**Calculated minimum direct gaps of crystals that contain carbon**

For 6 crystals that contain carbon I ran QSGW calculations in VASP 6.6.1. The table shows the resulting minimum direct gaps. Before these calculations, the geometries had already been relaxed with HSE06+D3. The mean atomic mass isn't a calculated result. It follows directly from the formula.

| crystal | structure | mean atomic mass (u) | minimum direct gap (eV) |
|---|---|---|---|
| CSO | R3m | 20.0 | 9.667 |
| H4CN2O | P-42_1m | 7.5 | 8.978 |
| SeCO | R3m | 35.7 | 8.303 |
| AgCN | R3m | 44.6 | 7.518 |
| AuCN | R3m | 74.3 | 6.676 |
| TeCO | R3m | 51.9 | 6.539 |

I get the largest minimum direct gap for CSO, 9.667 eV, and the smallest minimum direct gap for TeCO, 6.539 eV. Crystals with a larger minimum direct gap mostly have a lower mean atomic mass, though not in every case. It doesn't hold for every pair. For CSO I get a minimum direct gap of 9.667 eV and a mean atomic mass of 20.0 u, for H4CN2O a minimum direct gap of 8.978 eV and a mean atomic mass of 7.5 u, so CSO has the larger minimum direct gap but its mean atomic mass is higher.